# The maximum atomic spin moment and maximum shift of a host atom of zinc vacancies from calculation

This table covers 12 zinc vacancies. For each of them it gives the maximum atomic spin moment and maximum shift of a host atom. The values come from r2SCAN calculations run in VASP.

| crystal | crystal structure | defect | max. spin moment of an atom (μB) | max. shift of a host atom (Å) |
|---|---|---|---|---|
| ZnSnN2 | R3m | Zn vacancy, cell of 27 atoms | 0.40 | 0.23 |
| Zn4GeSnO8 | F-43m | Zn vacancy, cell of 27 atoms | 0.19 | 0.19 |
| Zn2Ni3O8 | P6_3mc | Zn vacancy (4-fold site), cell of 25 atoms | 0.42 | 0.03 |
| MgZn3O4 | Amm2 | Zn vacancy (site 2 of 2), cell of 31 atoms | 0.36 | 0.22 |
| Mg2Zn2CdO5 | Cm | Zn vacancy (site 1 of 2), cell of 29 atoms | 0.37 | 0.29 |
| MgZn2O3 | P-3m1 | Zn vacancy, cell of 23 atoms | 0.28 | 0.14 |
| ZnGa2O4 | spinel | Zn vacancy, cell of 27 atoms | 0.42 | 0.12 |
| Mg3ZnS3O | Amm2 | Zn vacancy, cell of 31 atoms | 0.36 | 0.23 |
| CaZnF4 | I4_1/a | Zn vacancy, cell of 23 atoms | 0.20 | 0.83 |
| Mg2Zn3O5 | Cm | Zn vacancy (site 2 of 3), cell of 29 atoms | 0.30 | 0.22 |
| Ba2ZnWO6 | Fm-3m | Zn vacancy, cell of 39 atoms | 0.17 | 0.07 |
| MgZnSe2 | P3m1 | Zn vacancy (site 3 of 3), cell of 35 atoms | 0.32 | 0.23 |

In this table, the maximum shift of a host atom does not follow the maximum atomic spin moment in any clear way.